Computed band gap and layer spacing of selected sheets that contain selenium

The table below lists the band gap and layer spacing of 11 sheets that contain selenium, all calculated with PBE+D3(BJ) in Quantum ESPRESSO.

| crystal | form | band gap (eV) | layer spacing (Å) |
|---|---|---|---|
| LiSbSe2 | 2 layers | 0.00 | 11.63 |
| Sb2Te2Se | parallel, Te over Sb | 0.39 | 10.15 |
| BiSbSe3 | 3 layers | 0.26 | 9.46 |
| Sb2TeSeS | 3 layers | 0.24 | 9.44 |
| Al2SeS | parallel, Se over S | 1.78 | 8.57 |
| Ga2SeS | parallel, S over Se | 1.80 | 8.45 |
| Al2TeSe | 3 layers | 1.11 | 8.30 |
| GaInSe2 | parallel, Se over Ga | 1.00 | 8.16 |
| SnSe2 | parallel, Se over Sn | 0.43 | 6.22 |
| GeSeS | 2 layers | 0.00 | 5.83 |
| CuSe | 3 layers | 0.00 | 5.27 |

Of the crystals in the table, LiSbSe2 has the largest layer spacing (11.63 Å) and CuSe has the smallest layer spacing (5.27 Å). The band gap and the layer spacing do not appear to be related in any obvious way here. For the 4 crystals that contain antimony, the average layer spacing comes to 10.17 Å, against 7.26 Å for the remaining crystals.